**Results for crystals that contain nitrogen: volume per atom and density**

This table contains volume per atom and density of 15 crystals that contain nitrogen. The values come from PET-MAD-S 1.6 calculations run in UPET. Unlike the other columns, the mean atomic mass does not come from the calculations but from the formula.

| crystal | structure | mean atomic mass (u) | volume per atom (Å³) | density (g/cm³) |
|---|---|---|---|---|
| Ga4As2PN | R3m | 59 | 19.13 | 5.14 |
| ScAl2BN4 | P3m1 | 21 | 10.36 | 3.32 |
| ScGaN2 | Pmc2_1 | 36 | 12.81 | 4.63 |
| Al3BN4 | P3m1 | 18 | 9.33 | 3.29 |
| W8SiCN6 | Fmm2 | 100 | 10.85 | 15.25 |
| AlIn3N4 | P-43m | 53 | 14.11 | 6.29 |
| B4Sb2PN | R3m | 41 | 13.55 | 5.08 |
| Zr2HfN4 | Imma | 60 | 13.37 | 7.40 |
| Ta3Nb3C2N4 | Cm | 75 | 10.84 | 11.51 |
| AlIn3Sb2N2 | Cmm2 | 80 | 22.00 | 6.07 |
| Zr2Hf2CN3 | R-3m | 74 | 12.13 | 10.16 |
| RbC2N3 | Pbcm | 25 | 17.98 | 2.33 |
| AlIn3N4 | R-3m | 53 | 11.49 | 7.72 |
| In4As3N | P-43m | 87 | 24.58 | 5.90 |
| Si3Ge3N8 | R3 | 30 | 10.36 | 4.74 |

A higher mean atomic mass mostly goes with a higher density in this table. Compared with AlIn3N4 (R-3m), In4As3N has a higher mean atomic mass (87 u against 53 u) but a lower density (5.90 g/cm³ against 7.72 g/cm³), contrary to the tendency. The lower density of In4As3N compared with AlIn3N4 (R-3m) comes from the volume per atom alone. It is 24.58 Å³ in In4As3N and 11.49 Å³ in AlIn3N4 (R-3m), which more than compensates for the heavier atoms of In4As3N. W8SiCN6 has the highest density, at 15.25 g/cm³. RbC2N3 has the lowest, at 2.33 g/cm³. Whether each of these crystals can actually be made is not established by calculations of this kind, and some are known only on paper.